I calculated the density, mean nearest-neighbour distance and band gap of 14 crystals of space group P6_3mc with vdW-DF-cx, using SIESTA, and the table lists the results. Of the quantities listed, only the mean atomic mass is not a calculated value, because it is given by the formula.

```json
[
  {"crystal": "GaInBiI", "mean atomic mass (u)": 130.1, "density (g/cm³)": 5.87, "mean nearest-neighbour distance (Å)": 2.86, "band gap (eV)": 0.0},
  {"crystal": "HgS", "mean atomic mass (u)": 116.3, "density (g/cm³)": 7.63, "mean nearest-neighbour distance (Å)": 2.54, "band gap (eV)": 0.0},
  {"crystal": "ZrTeSe", "mean atomic mass (u)": 99.3, "density (g/cm³)": 5.94, "mean nearest-neighbour distance (Å)": 2.78, "band gap (eV)": 0.0},
  {"crystal": "TaCuS2", "mean atomic mass (u)": 77.2, "density (g/cm³)": 7.97, "mean nearest-neighbour distance (Å)": 2.31, "band gap (eV)": 0.0},
  {"crystal": "GaInSe2", "mean atomic mass (u)": 85.6, "density (g/cm³)": 5.24, "mean nearest-neighbour distance (Å)": 2.59, "band gap (eV)": 0.3},
  {"crystal": "WTeSe", "mean atomic mass (u)": 130.1, "density (g/cm³)": 9.51, "mean nearest-neighbour distance (Å)": 2.63, "band gap (eV)": 0.7},
  {"crystal": "WSeS", "mean atomic mass (u)": 98.3, "density (g/cm³)": 8.52, "mean nearest-neighbour distance (Å)": 2.47, "band gap (eV)": 0.9},
  {"crystal": "GaInS2", "mean atomic mass (u)": 62.2, "density (g/cm³)": 4.32, "mean nearest-neighbour distance (Å)": 2.46, "band gap (eV)": 1.0},
  {"crystal": "BiTeCl", "mean atomic mass (u)": 124.0, "density (g/cm³)": 6.31, "mean nearest-neighbour distance (Å)": 3.01, "band gap (eV)": 1.1},
  {"crystal": "TiSiC2", "mean atomic mass (u)": 25.0, "density (g/cm³)": 3.51, "mean nearest-neighbour distance (Å)": 1.95, "band gap (eV)": 1.2},
  {"crystal": "CdS", "mean atomic mass (u)": 72.2, "density (g/cm³)": 4.84, "mean nearest-neighbour distance (Å)": 2.52, "band gap (eV)": 1.2},
  {"crystal": "BiSeCl", "mean atomic mass (u)": 107.8, "density (g/cm³)": 6.08, "mean nearest-neighbour distance (Å)": 2.90, "band gap (eV)": 1.2},
  {"crystal": "BiSCl", "mean atomic mass (u)": 92.2, "density (g/cm³)": 5.54, "mean nearest-neighbour distance (Å)": 2.82, "band gap (eV)": 1.5},
  {"crystal": "ZnS", "mean atomic mass (u)": 48.7, "density (g/cm³)": 4.16, "mean nearest-neighbour distance (Å)": 2.33, "band gap (eV)": 2.4}
]
```

- A higher density mostly goes with a higher mean atomic mass in this table.
- WSeS has a higher density than GaInBiI (8.52 g/cm³ against 5.87 g/cm³), yet its mean atomic mass is lower: 98.3 u against 130.1 u.
- GaInBiI has heavier atoms than WSeS and is still less dense. The reason is the volume per atom, 36.8 Å³ for GaInBiI against 19.1 Å³ for WSeS.
- In the series BiSCl 5.54 g/cm³, BiSeCl 6.08 g/cm³, BiTeCl 6.31 g/cm³ a single element is replaced by the next one down its group each time, and each replacement raises the density.
- No crystal here exceeds the density of WTeSe, which is 9.51 g/cm³, and none falls below that of TiSiC2, which is 3.51 g/cm³.